Longitudinal speed of sound, elastic constant C12 and shear modulus for a set of crystals that contain lead

Calculations with PET-OMat-S, carried out in UPET 0.3.1, provide the longitudinal speed of sound, elastic constant C12 and shear modulus of the 9 crystals that contain lead listed in the table below.

```
crystal,structure,longitudinal speed of sound (km/s),C12 (GPa),shear modulus (GPa)
Si2PbN4,I-42d,6.7,120.9,80
Fe3Ge2Pb,P6/mmm,4.6,98.3,62
ZrCuPb,P6_3/mmc,4.0,75.2,47
Si6SnPb,R3m,5.2,40.9,37
La5Pb3Br,P6_3/mcm,3.2,35.2,25
Ge3Pb,P6_3mc,3.5,31.5,24
SnPb4TeSe4,R3m,3.0,22.2,20
ZnPbS2,R-3m,3.4,60.0,10
CdPb4Te4S,R3m,2.5,39.1,5
```

Among these crystals, the longitudinal speed of sound is highest for Si2PbN4 (6.7 km/s) and lowest for CdPb4Te4S (2.5 km/s). The longitudinal speed of sound and the shear modulus tend to increase together: crystals with a higher longitudinal speed of sound mostly show a higher shear modulus. The tendency does not hold for Si6SnPb and Fe3Ge2Pb. The longitudinal speed of sound is 5.2 km/s for Si6SnPb and 4.6 km/s for Fe3Ge2Pb, but the shear modulus of Si6SnPb, 37 GPa, is lower than the 62 GPa of Fe3Ge2Pb.